**Computed band gap and effective electron mass for a set of crystals of space group Amm2 that contain oxygen**

The table lists the band gap and effective electron mass of 13 crystals of space group Amm2 that contain oxygen, calculated with PBEsol in SIESTA 5.4.2. The crystal structures used here had been relaxed beforehand with r2SCAN. Unlike the other columns, the mean atomic mass is determined by the composition alone and does not come from the calculations.

| crystal | band gap (eV) | mean atomic mass (u) | electron mass (mₑ) |
|---|---|---|---|
| Ca8Bi3AsO2 | 0.998 | 75.32 | 0.21 |
| BaSn2PbO6 | 0.862 | 67.79 | 0.29 |
| Sr2TaBiO6 | 3.470 | 66.12 | 1.49 |
| Ba2HfTiO6 | 2.683 | 59.70 | 2.24 |
| Ca2TaBiO6 | 3.292 | 56.61 | 1.30 |
| Ca8BiAs3O2 | 1.186 | 56.17 | 0.24 |
| Ba3HfTi2O9 | 2.505 | 55.35 | 0.80 |
| NaTaO3 | 2.202 | 50.39 | 0.40 |
| Sr2HfTiO6 | 2.490 | 49.76 | 1.74 |
| K3TaNb2O9 | 1.891 | 41.87 | 0.46 |
| NaNbO3 | 1.989 | 32.78 | 0.48 |
| HfTiAl4O10 | 3.174 | 30.89 | 3.88 |
| CrMoO6 | 1.570 | 30.49 | 0.90 |

Of all entries, Sr2TaBiO6 has the largest band gap, at 3.470 eV, and BaSn2PbO6 the smallest, at 0.862 eV. Crystals with a larger effective electron mass tend to have a larger band gap as well. One deviation is found for CrMoO6 and NaTaO3. The effective electron mass is 0.90 mₑ for CrMoO6 and 0.40 mₑ for NaTaO3, while the band gap is 1.570 eV and 2.202 eV, so the band gap of CrMoO6 is smaller despite its larger effective electron mass. An additional exception is observed when Ba2HfTiO6 is compared with Sr2TaBiO6. The effective electron mass of Ba2HfTiO6 is larger (2.24 mₑ against 1.49 mₑ), whereas its band gap (2.683 eV) is smaller than that of Sr2TaBiO6 (3.470 eV).

Measured band gaps are usually larger than those calculated with PBEsol. Whether each of these crystals can actually be made is not established by such calculations, and some are known only on paper.